Crystals of space group R-3 and their calculated Debye temperature, longitudinal speed of sound and heat capacity at 300 K

Each of the 14 crystals of space group R-3 in the table was calculated with PET-OMAD-S in UPET, and the rows give the resulting Debye temperature, longitudinal speed of sound and heat capacity at 300 K.

```
crystal    elastic Debye temperature (K)  longitudinal speed of sound (km/s)  isobaric heat capacity at 300 K (J/(K·mol of atoms))
Pd2PtTe6                           213.1                                 3.6                                                  24.7
MgGeSe3                            249.5                                 4.2                                                  23.9
MgTiSe3                            278.1                                 4.5                                                  24.1
Pd3PtAs8                           338.4                                 4.9                                                  23.6
CdGeO3                             415.0                                 5.9                                                  19.5
CdTiO3                             426.5                                 6.2                                                  20.0
NaNbO3                             426.7                                 5.6                                                  19.8
CaCdC2O6                           428.5                                 5.9                                                  16.3
AlGaF6                             522.9                                 5.2                                                  20.0
MgSnO3                             544.9                                 6.7                                                  19.2
CaMgGe2O6                          570.7                                 6.9                                                  18.5
CaMgC2O6                           594.1                                 7.3                                                  15.8
MgTiO3                             722.2                                 8.5                                                  18.7
CaMgSi2O6                          773.5                                 8.9                                                  16.9
```

- In the Debye temperature column, the top value is found for CaMgSi2O6 and the bottom value for Pd2PtTe6, 773.5 K and 213.1 K respectively.
- The longitudinal speed of sound and the Debye temperature move mostly in the same direction: a higher longitudinal speed of sound usually goes with a higher Debye temperature.
- Compare CdTiO3 with AlGaF6: although CdTiO3 has the higher longitudinal speed of sound, 6.2 km/s as opposed to 5.2 km/s, its Debye temperature (426.5 K) is lower than that of AlGaF6 (522.9 K).
- Splitting the table into the 9 crystals that contain oxygen and the rest gives mean Debye temperature values of 544.7 K and 320.4 K.